Values of lattice parameter a and orbital moment of the most magnetic element for 9 crystals of space group P6_3/mmc are given below. They were calculated with VASP at the PBEsol level. The mean atomic mass is not a calculated result. It follows from the formula.

```
crystal,a (Å),mean atomic mass (u),orbital moment of the most magnetic element (μB)
Mn3Si,4.9982,48,0.0142
GaFe3,5.0943,59,0.0507
Mn3Ge,5.0862,59,0.0128
Fe3Ge,5.0583,60,0.0499
CrNiGe,4.0340,61,-0.0087
MnGaNi,4.0669,61,0.0066
CrCoGe,4.0460,61,-0.0076
Mn3Sn,5.3670,71,0.0200
Fe3Sn,5.3527,72,0.0578
```

Of all crystals listed, Fe3Sn has the highest orbital moment of the most magnetic element (0.0578 μB) and CrNiGe the lowest (-0.0087 μB). Where the lattice parameter a is larger, the orbital moment of the most magnetic element is mostly higher too. Compare Mn3Sn with GaFe3. The lattice parameter a is 5.3670 Å for Mn3Sn and 5.0943 Å for GaFe3. The orbital moment of the most magnetic element is 0.0200 μB for Mn3Sn and 0.0507 μB for GaFe3, so Mn3Sn has the lower orbital moment of the most magnetic element despite its larger lattice parameter a.